Mean nearest-neighbour distance and density for a set of crystals that contain antimony

Table 1 lists the mean nearest-neighbour distance and density of 15 crystals that contain antimony, calculated at the PBE level with VASP 6.6.1. Unlike the other columns, the mean atomic mass is obtained from the formula rather than from the calculations. Calculations of this kind do not show whether all of these crystals can be made, and some of them exist only on paper.

| crystal | structure | mean nearest-neighbour distance (Å) | density (g/cm³) | mean atomic mass (u) |
|---|---|---|---|---|
| Ba2Mn2BiSb3 | I4mm | 3.07 | 6.362 | 119.85 |
| Bi3Sb | Cm | 3.05 | 8.715 | 187.17 |
| Cd2AgAuSb2 | P-4m2 | 2.89 | 8.610 | 128.86 |
| Al2W2BiSb | Amm2 | 2.80 | 11.489 | 125.40 |
| Pb3SbN | Pm-3m | 2.77 | 9.412 | 151.47 |
| Al5Bi2Sb3 | R3m | 2.72 | 4.856 | 91.81 |
| GeSnSb4Se8 | P2/m | 2.71 | 5.994 | 93.58 |
| AlGa4InSb6 | Cm | 2.70 | 5.125 | 95.94 |
| Al2Ga2InSb4As | Cm | 2.64 | 4.828 | 87.02 |
| MnCuSb | half-Heusler | 2.64 | 7.072 | 80.08 |
| Ga3Sb4As7 | R3m | 2.61 | 4.792 | 87.19 |
| Al5Sb3As2 | R3m | 2.58 | 3.923 | 65.00 |
| AlSbAsP | Pmm2 | 2.50 | 3.933 | 63.66 |
| NiSbS | P2_13 | 2.44 | 6.682 | 70.84 |
| GaSbN2 | R3m | 2.03 | 5.320 | 54.87 |

With few exceptions, the mean atomic mass is higher where the density is higher. For MnCuSb and AlGa4InSb6, the trend does not hold: the density is 7.072 g/cm³ for MnCuSb and 5.125 g/cm³ for AlGa4InSb6, whereas the mean atomic mass is 80.08 u and 95.94 u, respectively, so the mean atomic mass of MnCuSb is lower. AlGa4InSb6 is less dense than MnCuSb even though its atoms are heavier on average. The reason is the volume per atom, 31.085 Å³ for AlGa4InSb6 against 18.804 Å³ for MnCuSb, which enters the density as the divisor of the mean atomic mass. Bi3Sb and Cd2AgAuSb2 have nearly the same density (8.715 g/cm³ and 8.610 g/cm³) but clearly different mean atomic masses (187.17 u and 128.86 u). At 11.489 g/cm³, the density of Al2W2BiSb is the highest in the table. That of Al5Sb3As2, 3.923 g/cm³, is the lowest. Averaged over the 4 crystals that contain arsenic, the density is 4.369 g/cm³. The remaining ones average 7.240 g/cm³.